# The band gap and effective electron mass of crystals that contain tin

This table covers 9 crystals that contain tin. For each, the band gap and effective electron mass were computed with SCAN. VASP was used. Relaxation of the structures was done beforehand, with LDA.

```
crystal     structure  band gap (eV)  electron mass (mₑ)
Hf3SnO8          P3m1          4.487                 1.0
Ca2TiSnO6        I4/m          3.821                 0.8
Hf2GeSnO8          Pm          3.400                 0.5
TiSnPb2O6        I4/m          2.752                 0.3
SnO2            P2_13          2.709                 0.4
SrSnO3         P4/mbm          2.634                 0.3
Zr2GeSnO8        Immm          2.492                 0.4
Hf2AgIrSn2        R3m          0.945                 0.5
GeSn5N8            Pm          0.734                 0.1
```

Crystals with a larger effective electron mass mostly have a larger band gap as well. This is a tendency, not a strict rule. One exception is Hf2AgIrSn2 compared with TiSnPb2O6: Hf2AgIrSn2 has the larger effective electron mass of the two (0.5 mₑ against 0.3 mₑ), yet its band gap is smaller (0.945 eV against 2.752 eV). The band gap ranges from 0.734 eV for GeSn5N8 to 4.487 eV for Hf3SnO8.